The table below lists the density of states near the Fermi level and work function of 11 films that contain silicon. All values were calculated with r2SCAN+SOC in the unnamed code. Before these calculations, the structures had been relaxed with another method, PBEsol.

```
crystal        crystal structure    film  DOS within 0.2 eV of the Fermi level (states/eV per atom)  work function (eV)
ZrTiSi2(100)              Pmn2_1   5.5 Å                                                        0.5                 3.9
WSi2(110)                 I4/mmm  11.3 Å                                                        0.4                 4.3
W3Si5Ge(010)                Fmm2  13.7 Å                                                        0.4                 4.3
W2Si3Ge(010)                Cmmm   4.0 Å                                                        0.9                 4.5
Si7Pb(11-20)                 R3m   9.9 Å                                                        0.2                 4.6
WSiC2(11-20)              P6_3mc   4.6 Å                                                        0.2                 4.6
TiTaSi4(010)                Amm2   5.3 Å                                                        0.6                 4.7
NiPtSi2(010)              Pmc2_1  17.3 Å                                                        0.4                 4.7
W3Si4Ge2(100)               C2/m  11.9 Å                                                        0.3                 4.7
Ni4SiGe(100)              Pmn2_1   3.7 Å                                                        1.0                 4.8
PtIrSiGe(010)             Pmc2_1   6.1 Å                                                        0.3                 4.9
```

No clear connection between the density of states near the Fermi level and the work function can be seen in these data.